### Young's modulus and elastic constant C12 of crystals of four elements

The following table collects calculated Young's modulus and elastic constant C12 for 13 crystals of four elements. We obtain them with PBE in the unnamed code. The formula alone fixes the mean atomic mass, so this column does not depend on the calculations.

| crystal | structure | Young's modulus (GPa) | C12 (GPa) | mean atomic mass (u) |
|---|---|---|---|---|
| HfVWC3 | P3m1 | 442.68 | 128.92 | 74.9 |
| AlGaWO6 | P-42_1m | 284.20 | 167.64 | 41.8 |
| Ba2TiSnO6 | P4/mmm | 236.19 | 89.13 | 53.7 |
| Ba3ZrNb2O9 | P-3m1 | 221.70 | 101.83 | 55.5 |
| TiSnPb2O6 | P4/mmm | 213.02 | 102.13 | 67.7 |
| BaLaNi2O6 | P4/mmm | 201.61 | 112.41 | 49.0 |
| Y2ScAlO6 | P-6m2 | 191.26 | 120.74 | 34.6 |
| HfCd2SnO6 | R3 | 189.21 | 134.23 | 61.8 |
| Ga2InCuO4 | P-6m2 | 164.76 | 80.19 | 47.7 |
| ScAlAg2O4 | P-3m1 | 122.49 | 75.42 | 44.0 |
| K2CaIN | P4/mmm | 34.16 | 4.38 | 51.8 |
| CsLiCrO4 | F-43m | 32.75 | 29.38 | 36.5 |
| K4ZnSbAs | R3m | 16.31 | 7.94 | 59.8 |

Of all entries, AlGaWO6 has the highest elastic constant C12, at 167.64 GPa, and K2CaIN the lowest elastic constant C12, at 4.38 GPa. In most cases, a crystal with a higher elastic constant C12 also shows a higher Young's modulus. The tendency does not hold for HfCd2SnO6 and Ba2TiSnO6. Although HfCd2SnO6 has a higher elastic constant C12 (134.23 GPa against 89.13 GPa), its Young's modulus is lower than that of Ba2TiSnO6 (189.21 GPa against 236.19 GPa). Another exception comes from Y2ScAlO6 and Ba3ZrNb2O9. The elastic constant C12 of Y2ScAlO6 is higher (120.74 GPa versus 101.83 GPa), yet Y2ScAlO6 has a lower Young's modulus than Ba3ZrNb2O9, with 191.26 GPa compared with 221.70 GPa.